Here the calculated substitution energy, distance to the site's neighbours and change in volume per atom are shown for 7 point defects in crystals that contain nitrogen. The values come from PBE calculations carried out in Quantum ESPRESSO.

| crystal | crystal structure | defect | substitution energy (eV) | mean distance to neighbours (Å) | change in volume (%) |
|---|---|---|---|---|---|
| GaInN2 | P3m1 | C-doped, cell of 36 atoms | 3.0 | 2.09 | 0.490 |
| WMoN2 | P3m1 | F-doped, cell of 32 atoms | 1.2 | 2.39 | 1.971 |
| Zr4CN3 | R-3m | Sc-doped, cell of 32 atoms | −0.1 | 2.32 | −0.274 |
| Ga2InN3 | P6_3mc | Mn-doped, cell of 36 atoms | 1.3 | 2.00 | 0.243 |
| Zr3Sn3N8 | R-3m | C-doped, cell of 28 atoms | 3.2 | 2.23 | 0.924 |
| Sc3AlN4 | Pm-3m | S-doped, cell of 32 atoms | 2.1 | 2.38 | 3.489 |
| Al2PN | R3m | C-doped, cell of 28 atoms | 0.6 | 1.95 | −4.593 |

The largest change in volume per atom in the table belongs to S-doped Sc3AlN4 (3.489 %), and the smallest to C-doped Al2PN (−4.593 %). As a general tendency, the distance to the site's neighbours and the change in volume per atom rise together: crystals whose distance to the site's neighbours is larger usually have a larger change in volume per atom. This does not hold for Sc-doped Zr4CN3 and C-doped GaInN2. Although Sc-doped Zr4CN3 has the larger distance to the site's neighbours of the two (2.32 Å against 2.09 Å), its change in volume per atom is smaller, at −0.274 % against 0.490 %.

All defects considered here are neutral. Their energies refer to atoms exchanged with the pure elements.